## Calculated maximum zone-centre phonon frequency without LO shift and effective hole mass for crystals of space group R-3

For 9 crystals of space group R-3 we calculated the maximum zone-centre phonon frequency without LO shift and effective hole mass with PBEsol in VASP 6.6.1, and the results are gathered in the table below.

| crystal | max. phonon at Γ, no LO shift (cm⁻¹) | hole mass (mₑ) |
|---|---|---|
| SiGe3O8 | 737.10 | 0.9 |
| Li3AlH6 | 1615.05 | 1.0 |
| La4Zr3O12 | 735.16 | 1.1 |
| Al6TeO12 | 785.50 | 1.1 |
| AlGaIn2O6 | 670.26 | 1.4 |
| Li2MoGeO6 | 858.40 | 1.9 |
| Al2O3 | 727.41 | 2.0 |
| NaAsF6 | 669.16 | 4.3 |
| WTeO6 | 943.83 | 4.5 |

In this table the maximum zone-centre phonon frequency without LO shift and the effective hole mass show no clear relation to each other. Although the maximum zone-centre phonon frequency without LO shift of AlGaIn2O6 (670.26 cm⁻¹) is almost equal to that of NaAsF6 (669.16 cm⁻¹), the two crystals differ markedly in effective hole mass: 1.4 mₑ against 4.3 mₑ.